The following table collects density of states near the Fermi level and volume per atom for 16 crystals that contain nickel. These are calculated values, obtained with PBEsol using Quantum ESPRESSO 7.5.

| crystal | structure | DOS within 0.2 eV of the Fermi level (states/eV per atom) | volume per atom (Å³) |
|---|---|---|---|
| Zr6NiTe2 | P-62m | 0.595 | 20.593 |
| CoNiPd2 | P2/m | 1.336 | 12.776 |
| Ni3Sn4 | C2/m | 0.400 | 17.446 |
| NiSe | NiAs type | 0.628 | 14.727 |
| TiAl4Ni | Amm2 | 0.543 | 14.318 |
| Fe2Co3Ni2Pt | Pmmm | 0.762 | 11.236 |
| InNi | R-3m | 0.483 | 15.693 |
| Ni2AgSi | Heusler | 0.532 | 12.140 |
| CoNiSiGe | Pmm2 | 0.520 | 11.784 |
| FeNiMo | P3m1 | 1.157 | 12.478 |
| ScInNi2 | Heusler | 0.603 | 14.748 |
| ScNi2Si2 | I4/mmm | 0.708 | 13.551 |
| Al3NiCuRu | P4mm | 0.378 | 12.638 |
| LiNi2Si | Heusler | 0.575 | 10.276 |
| Mn2CoNi | P2/m | 1.597 | 10.165 |
| MgNiPI | Pmm2 | 0.718 | 23.677 |

The volume per atom and the density of states near the Fermi level seem to vary independently of each other in this table. The 4 crystals that contain cobalt have a mean volume per atom of 11.490 Å³, while the others average 15.190 Å³.